**Tellurium vacancies: gap between filled and empty levels, outward shift of the neighbours, maximum shift of a host atom and defect formation energy**

For 9 tellurium vacancies, we calculated the gap between filled and empty levels, outward shift of the neighbours, maximum shift of a host atom and defect formation energy with rev-vdW-DF2 as implemented in VASP.

```json
[
  {"crystal": "Ge2SbAsTe5", "crystal structure": "P3m1", "defect": "Te vacancy (next to 3 Sb), cell of 35 atoms", "gap between filled and empty levels (eV)": 0.0, "mean outward shift of neighbours (Å)": -0.165, "max. shift of a host atom (Å)": 0.19, "defect formation energy (eV)": 1.45},
  {"crystal": "Mo4Te5S3", "crystal structure": "Pm", "defect": "Te vacancy (site 1 of 5), cell of 23 atoms", "gap between filled and empty levels (eV)": 0.0, "mean outward shift of neighbours (Å)": -0.054, "max. shift of a host atom (Å)": 0.06, "defect formation energy (eV)": 2.59},
  {"crystal": "SnBiSbTe4", "crystal structure": "R3m", "defect": "Te vacancy (next to 3 Sb and 3 Sn), cell of 27 atoms", "gap between filled and empty levels (eV)": 0.1, "mean outward shift of neighbours (Å)": -0.134, "max. shift of a host atom (Å)": 0.24, "defect formation energy (eV)": 1.98},
  {"crystal": "BiSb5Te9", "crystal structure": "P3m1", "defect": "Te vacancy (site 1 of 9), cell of 44 atoms", "gap between filled and empty levels (eV)": 0.1, "mean outward shift of neighbours (Å)": -0.133, "max. shift of a host atom (Å)": 0.14, "defect formation energy (eV)": 1.50},
  {"crystal": "WMo3Te4Se4", "crystal structure": "Pm", "defect": "Te vacancy (site 3 of 4), cell of 23 atoms", "gap between filled and empty levels (eV)": 0.2, "mean outward shift of neighbours (Å)": -0.090, "max. shift of a host atom (Å)": 0.14, "defect formation energy (eV)": 2.48},
  {"crystal": "Ga8Te2Se3S3", "crystal structure": "P1", "defect": "Te vacancy (site 2 of 2), cell of 31 atoms", "gap between filled and empty levels (eV)": 0.2, "mean outward shift of neighbours (Å)": -0.319, "max. shift of a host atom (Å)": 0.39, "defect formation energy (eV)": 1.51},
  {"crystal": "W4Te3Se5", "crystal structure": "Pm", "defect": "Te vacancy (site 2 of 3), cell of 23 atoms", "gap between filled and empty levels (eV)": 0.4, "mean outward shift of neighbours (Å)": -0.116, "max. shift of a host atom (Å)": 0.14, "defect formation energy (eV)": 2.62},
  {"crystal": "W3MoTe3Se5", "crystal structure": "P3m1", "defect": "Te vacancy (site 1 of 3), cell of 35 atoms", "gap between filled and empty levels (eV)": 0.5, "mean outward shift of neighbours (Å)": -0.201, "max. shift of a host atom (Å)": 0.24, "defect formation energy (eV)": 1.92},
  {"crystal": "Al2Te3", "crystal structure": "R3", "defect": "Te vacancy (site 1 of 4), cell of 29 atoms", "gap between filled and empty levels (eV)": 0.7, "mean outward shift of neighbours (Å)": -0.391, "max. shift of a host atom (Å)": 0.55, "defect formation energy (eV)": 0.66}
]
```

The Te vacancy in W4Te3Se5 shows the highest defect formation energy, 2.62 eV. At the other end, the Te vacancy in Al2Te3 has the lowest defect formation energy, 0.66 eV. Crystals with a larger outward shift of the neighbours tend to have a higher defect formation energy as well. The tendency does not hold for the Te vacancy in Ge2SbAsTe5 and the Te vacancy in Ga8Te2Se3S3. Although the Te vacancy in Ge2SbAsTe5 has a larger outward shift of the neighbours, −0.165 Å compared with −0.319 Å, its defect formation energy of 1.45 eV is lower than the 1.51 eV of the Te vacancy in Ga8Te2Se3S3. Separating the 3 crystals that contain tungsten from the rest gives mean defect formation energy values of 2.34 eV and 1.61 eV, respectively. All defects are neutral. Their energies refer to atoms exchanged with the pure elements.